Each row gives Young's modulus, formation energy, volume per atom and bulk modulus for one of 16 crystals that contain nitrogen. The values come from SevenNet-l3i5 calculations in SevenNet.

<table>
<tr><th>crystal</th><th>Young's modulus (GPa)</th><th>formation energy (eV/atom)</th><th>volume per atom (Å³)</th><th>bulk modulus (GPa)</th></tr>
<tr><td>Y2Sc3N5 (R-3m)</td><td>290.2</td><td>−1.82</td><td>12.849</td><td>175.3</td></tr>
<tr><td>HfTi4N5 (R-3m)</td><td>348.4</td><td>−1.76</td><td>10.032</td><td>277.1</td></tr>
<tr><td>Y6ScAlN8 (C2/m)</td><td>236.3</td><td>−1.58</td><td>13.688</td><td>162.8</td></tr>
<tr><td>ZrTi2VN4 (C2/m)</td><td>333.4</td><td>−1.53</td><td>10.065</td><td>267.1</td></tr>
<tr><td>ZrHfCN (P2/m)</td><td>335.0</td><td>−1.40</td><td>12.435</td><td>232.8</td></tr>
<tr><td>YScGaN3 (Cm)</td><td>124.6</td><td>−1.17</td><td>14.372</td><td>122.7</td></tr>
<tr><td>YScInN3 (P3m1)</td><td>228.3</td><td>−1.13</td><td>13.143</td><td>180.0</td></tr>
<tr><td>ZnAl6SnN8 (Pm)</td><td>242.7</td><td>−1.05</td><td>11.415</td><td>178.0</td></tr>
<tr><td>TiCrN2 (Pmm2)</td><td>369.8</td><td>−1.02</td><td>8.864</td><td>312.1</td></tr>
<tr><td>Hf8Al4CN3 (P-3m1)</td><td>163.8</td><td>−1.02</td><td>16.296</td><td>144.3</td></tr>
<tr><td>HfTiRu2N2 (Pm)</td><td>174.0</td><td>−0.66</td><td>12.338</td><td>234.0</td></tr>
<tr><td>SiGe2CN4O2 (P1)</td><td>188.9</td><td>−0.61</td><td>11.461</td><td>106.4</td></tr>
<tr><td>Sc3In5N8 (P-42m)</td><td>117.4</td><td>−0.57</td><td>15.468</td><td>126.1</td></tr>
<tr><td>Nb2WCN2 (P-6m2)</td><td>196.8</td><td>−0.44</td><td>11.141</td><td>256.1</td></tr>
<tr><td>Ta4Ru2C3N3 (P-62m)</td><td>226.2</td><td>−0.41</td><td>11.031</td><td>175.2</td></tr>
<tr><td>SiGeSnN4 (P2_1/m)</td><td>149.4</td><td>−0.25</td><td>13.429</td><td>160.8</td></tr>
</table>

TiCrN2 has the highest bulk modulus in the table, at 312.1 GPa. SiGe2CN4O2 has the lowest, at 106.4 GPa. Where the bulk modulus is higher, the Young's modulus is mostly higher too.

HfTiRu2N2 and Y6ScAlN8 go against this tendency. HfTiRu2N2 has the higher bulk modulus of the two (234.0 GPa against 162.8 GPa). Yet its Young's modulus is lower: 174.0 GPa against 236.3 GPa. Nb2WCN2 and Y2Sc3N5 also break the trend. The bulk modulus is higher for Nb2WCN2: 256.1 GPa against 175.3 GPa. The Young's modulus of Nb2WCN2 is nevertheless lower than that of Y2Sc3N5, at 196.8 GPa against 290.2 GPa. Splitting the table, the 4 crystals that contain titanium average 272.6 GPa in bulk modulus. The others average 168.4 GPa. ZrHfCN and HfTiRu2N2 are close in bulk modulus (232.8 GPa, 234.0 GPa) but not in Young's modulus (335.0 GPa, 174.0 GPa).